Table contents: formation energy, mean nearest-neighbour distance and density of 6 crystals that contain niobium, from HSE06 calculations performed with the unnamed plane-wave code. Mean atomic mass is determined by the formula and was not computed.

```
crystal   structure  mean atomic mass (u)  formation energy (eV/atom)  mean nearest-neighbour distance (Å)  density (g/cm³)
Nb3Co         Pm-3n                 84.41                       0.126                               2.5912            8.791
TaNbPd2        Pccm                121.67                      -0.448                               2.6881           12.342
TiNbSi4        F222                 42.19                      -0.605                               2.5320            4.949
NbAs         I4_1md                 83.91                      -0.869                               2.6067            8.080
Nb2V2CN3       P4mm                 42.72                      -0.873                               2.0439            7.300
NbO2           Pbca                 41.63                      -2.511                               2.0407            6.523
```

The highest formation energy is found for Nb3Co, the lowest formation energy for NbO2. In most cases the mean atomic mass is higher where the formation energy is higher. Compared with TaNbPd2, Nb3Co has a higher formation energy (0.126 eV/atom against -0.448 eV/atom), while its mean atomic mass is lower (84.41 u against 121.67 u). Formation energy is almost the same for NbAs and Nb2V2CN3 (-0.869 eV/atom, -0.873 eV/atom), whereas their mean atomic mass values are 83.91 u and 42.72 u.